**Table of sheets that contain selenium with their energy above the bulk and minimum direct gap**

For 11 sheets that contain selenium, the table gives the energy above the bulk and minimum direct gap that r2SCAN+D3(BJ) calculations in VASP yield.

```
crystal               form  energy above the bulk (J/m²)  minimum direct gap (eV)
Mo2SeS3           4 layers                           0.5                     0.49
MoSe2             5 layers                           0.5                     1.51
PtSeS             3 layers                           0.5                     1.18
PtSe2             2 layers                           0.5                     1.19
W2Mo3Se7S3    single layer                           0.4                     1.66
ScSbTe2Se     single layer                           0.4                     1.34
ZrHf3Se3S5        2 layers                           0.3                     1.10
Zr3TiSe8      single layer                           0.3                     0.89
Sb4Te3Se2S    single layer                           0.3                     1.07
Ga2InSe3      single layer                           0.3                     2.27
Ga3In3Te2Se4      2 layers                           0.3                     1.46
```

The minimum direct gap ranges from 0.49 eV for Mo2SeS3 to 2.27 eV for Ga2InSe3. In this table, the minimum direct gap and the energy above the bulk show no clear relation.